Computed band gap, effective electron mass, mean nearest-neighbour distance and formation energy of crystals that contain yttrium

The table lists band gap, effective electron mass, mean nearest-neighbour distance and formation energy for 10 crystals that contain yttrium, all calculated with PBE in VASP.

| crystal | band gap (eV) | electron mass (mₑ) | mean nearest-neighbour distance (Å) | formation energy (eV/atom) |
|---|---|---|---|---|
| Y2Mg3Bi4 (P-43m) | 0.804 | 0.131 | 3.01 | -0.3481 |
| CsYCdTe2Se (Cmcm) | 1.547 | 0.320 | 2.99 | -1.1920 |
| Y3ZnTlAs3P (R3m) | 1.005 | 0.720 | 2.68 | -0.7833 |
| Y4S5O (Cm) | 1.914 | 0.577 | 2.54 | -2.2864 |
| Y2ScInN4 (C2/m) | 0.962 | 0.384 | 2.35 | -1.2324 |
| LuYO3 (cubic perovskite) | 1.842 | 0.581 | 2.26 | -2.9142 |
| LaY2AlO6 (P3m1) | 3.015 | 0.583 | 2.20 | -3.1031 |
| LuYO3 (R-3c) | 3.626 | 0.463 | 2.17 | -3.4888 |
| YScAl3N5 (Imm2) | 1.069 | 0.386 | 2.09 | -1.2206 |
| Y3Al3InSbN8 (Pm) | 1.432 | 0.691 | 2.00 | -0.9207 |

LuYO3 (R-3c) has the largest band gap of the set, 3.626 eV, while the smallest band gap is that of Y2Mg3Bi4, 0.804 eV. Set side by side, band gap and formation energy mostly run against each other, a larger band gap going with a lower formation energy. Compared with Y2ScInN4, Y3Al3InSbN8 has a larger band gap, 1.432 eV against 0.962 eV, and nevertheless a higher formation energy, -0.9207 eV/atom against -1.2324 eV/atom. Among the 4 crystals that contain oxygen, the mean band gap comes to 2.599 eV, while the others have a mean of 1.136 eV.